Values: maximum atomic spin moment, degree of spin polarisation near the Fermi level, volume per atom and density of states near the Fermi level of 6 crystals of space group P4/mmm, obtained from r2SCAN calculations run in the unnamed code.

| crystal | max. spin moment of an atom (μB) | degree of spin polarisation (%) | volume per atom (Å³) | DOS within 0.2 eV of the Fermi level (states/eV per atom) |
|---|---|---|---|---|
| Sr2ZrRuO6 | 1.19 | 88.35 | 13.3 | 0.2 |
| Ba2ZrRuO6 | 1.19 | 84.73 | 13.9 | 0.2 |
| HfNbV2N4 | 1.69 | 35.74 | 10.4 | 0.5 |
| Fe2Ni2N | 2.63 | 64.66 | 10.5 | 0.6 |
| Fe5Co4Ni | 3.13 | 55.72 | 11.5 | 0.6 |
| SrLuFe2O5 | 3.63 | 59.50 | 12.0 | 0.2 |

In most pairs of crystals, the one with the larger volume per atom also has the higher degree of spin polarisation near the Fermi level. The trend fails for Ba2ZrRuO6 against Sr2ZrRuO6. With the larger volume per atom (13.9 Å³ against 13.3 Å³), Ba2ZrRuO6 has the lower degree of spin polarisation near the Fermi level (84.73 % against 88.35 %). Some of these crystals exist only on paper, and calculations like these do not show which of them can be made.